Band gap and ionisation energy for a set of films that contain tellurium

Below are calculated band gap and ionisation energy for 6 films that contain tellurium. The calculations used r2SCAN+D4 and ran in the unnamed plane-wave code.

| crystal | crystal structure | film | band gap (eV) | ionisation energy (eV) |
|---|---|---|---|---|
| ZnTe(110) | zinc blende | 6.6 Å | 1.862 | 5.43 |
| Mg2Zn3Te5(010) | R3m | 8.7 Å | 2.734 | 5.76 |
| BeTe(110) | zinc blende | 13.9 Å | 1.944 | 5.47 |
| CdTe(10-10) | wurtzite | 8.1 Å | 1.819 | 5.54 |
| ZnBe3TeSe2S(010) | Cm | 15.2 Å | 2.108 | 5.90 |
| LaBiTeO2(100) | I4mm | 8.1 Å | 1.804 | 4.02 |

At the top for ionisation energy stands ZnBe3TeSe2S(010), with 5.90 eV. At the bottom stands LaBiTeO2(100), with 4.02 eV. There is a clear trend. A higher ionisation energy tends to come with a larger band gap. A few crystals may break it. CdTe(10-10) and ZnTe(110) go against the trend. The ionisation energy is 5.54 eV for CdTe(10-10) and 5.43 eV for ZnTe(110). But the band gap is 1.819 eV for CdTe(10-10) and 1.862 eV for ZnTe(110), so it is smaller for CdTe(10-10).